# Computed values for crystals of space group P3m1: band gaps

Calculated band gaps are given for 10 crystals of space group P3m1. The calculations were done with PBE in the unnamed plane-wave code. Unlike the other columns, the mean atomic mass is taken from the formula. No calculation is needed for it.

| crystal | mean atomic mass (u) | band gap (eV) |
|---|---|---|
| BP2 | 24.3 | 0.00 |
| ScB2P3 | 26.6 | 0.00 |
| SrCuB5 | 29.3 | 0.00 |
| MgZnO2 | 30.4 | 1.71 |
| Al2InN3 | 35.1 | 1.10 |
| LuAl3N4 | 39.0 | 2.87 |
| MgGa2O2 | 39.1 | 0.47 |
| Sr4AlO5 | 45.7 | 0.00 |
| PtSiGe3 | 88.2 | 0.00 |
| ScTl2PtN3 | 98.7 | 0.04 |

Nearly equal mean atomic mass does not mean equal band gap here. LuAl3N4 has 39.0 u and 2.87 eV. MgGa2O2 has 39.1 u and 0.47 eV. The mean atomic mass and the band gap are not related in any clear way here. Of these crystals, 3 contain nitrogen. Their mean band gap is 1.34 eV. For the others, it is 0.31 eV.